Table of maximum zone-centre phonon frequency without LO shift, minimum optical phonon frequency and effective electron mass for crystals of three elements

For 7 crystals of three elements, the table gives the maximum zone-centre phonon frequency without LO shift, minimum optical phonon frequency and effective electron mass as calculated with LDA in GPAW 26.7.0.

\begin{tabular}{lrrrr}
\hline
crystal & structure & max. phonon at Γ, no LO shift (cm⁻¹) & min. optical phonon at Γ (cm⁻¹) & electron mass (mₑ) \\
\hline
HfPdPb & half-Heusler & 184.93 & 131.6 & 0.5 \\
Zn3Te2Se & P3m1 & 225.04 & 39.6 & 0.1 \\
CaLiBi & half-Heusler & 245.90 & 176.2 & 0.5 \\
ScAlSe3 & P3m1 & 438.80 & 43.4 & 0.5 \\
LaYO3 & P3m1 & 506.59 & 124.3 & 1.0 \\
NbAlO4 & P2/c & 839.14 & 152.5 & 1.3 \\
BPO4 & I-4 & 1113.00 & 234.4 & 0.6 \\
\hline
\end{tabular}

Among these crystals, NbAlO4 has the largest effective electron mass, at 1.3 mₑ, and Zn3Te2Se the smallest effective electron mass, at 0.1 mₑ. Where the effective electron mass is larger, the maximum zone-centre phonon frequency without LO shift is mostly higher as well.

One exception is HfPdPb, whose effective electron mass (0.5 mₑ) is larger than that of Zn3Te2Se (0.1 mₑ) while its maximum zone-centre phonon frequency without LO shift (184.93 cm⁻¹) is lower than that of Zn3Te2Se (225.04 cm⁻¹). Crystals that contain oxygen (3 in the table) average 1.0 mₑ in effective electron mass, the others 0.4 mₑ.